Computed lattice parameter c and mean nearest-neighbour distance of crystals of space group I4/mcm that contain tellurium

The table below lists the lattice parameter c and mean nearest-neighbour distance of 6 crystals of space group I4/mcm that contain tellurium, calculated with LDA in Quantum ESPRESSO.

```
crystal  c (Å)  mean nearest-neighbour distance (Å)
ZnSnTe2  7.214                                3.013
KInTe2   7.155                                2.989
InTlTe2  7.037                                2.978
KAlTe2   6.806                                2.825
NaGaTe2  6.670                                2.805
AlInTe2  6.611                                2.799
```

The smallest lattice parameter c belongs to AlInTe2, at 6.611 Å. The largest belongs to ZnSnTe2, at 7.214 Å. There is no exception here: the crystals follow the same order in mean nearest-neighbour distance as in lattice parameter c.